Films with (10-10) faces that contain tin and their calculated density of states near the Fermi level and surface energy

The following table summarizes the density of states near the Fermi level and surface energy of 7 films with (10-10) faces that contain tin, as calculated with VASP at the PBEsol level.

<table>
<tr><th>crystal</th><th>crystal structure</th><th>film</th><th>DOS within 0.2 eV of the Fermi level (states/eV per atom)</th><th>surface energy (J/m²)</th></tr>
<tr><td>Ni3Sn(10-10)</td><td>P6_3/mmc</td><td>9.1 Å</td><td>1.01</td><td>1.58</td></tr>
<tr><td>IrSn(10-10)</td><td>NiAs type</td><td>3.5 Å</td><td>1.05</td><td>1.53</td></tr>
<tr><td>LiAuSn2(10-10)</td><td>P-3m1</td><td>3.8 Å</td><td>0.47</td><td>0.62</td></tr>
<tr><td>CoCuSn2(10-10)</td><td>P-3m1</td><td>10.3 Å</td><td>0.73</td><td>1.25</td></tr>
<tr><td>CdNiSn2(10-10)</td><td>P-3m1</td><td>11.0 Å</td><td>0.45</td><td>0.85</td></tr>
<tr><td>CuSn(10-10)</td><td>NiAs type</td><td>3.6 Å</td><td>0.49</td><td>0.81</td></tr>
<tr><td>CdAuSn2(10-10)</td><td>P-3m1</td><td>15.6 Å</td><td>0.38</td><td>0.60</td></tr>
</table>

In most cases, the surface energy is higher where the density of states near the Fermi level is higher. This tendency does not hold for IrSn(10-10) and Ni3Sn(10-10). Although IrSn(10-10) has the higher density of states near the Fermi level of the two (1.05 states/eV per atom against 1.01 states/eV per atom), its surface energy, 1.53 J/m², is lower than that of Ni3Sn(10-10), 1.58 J/m². The lowest density of states near the Fermi level is obtained for CdAuSn2(10-10), with 0.38 states/eV per atom, and the highest for IrSn(10-10), with 1.05 states/eV per atom.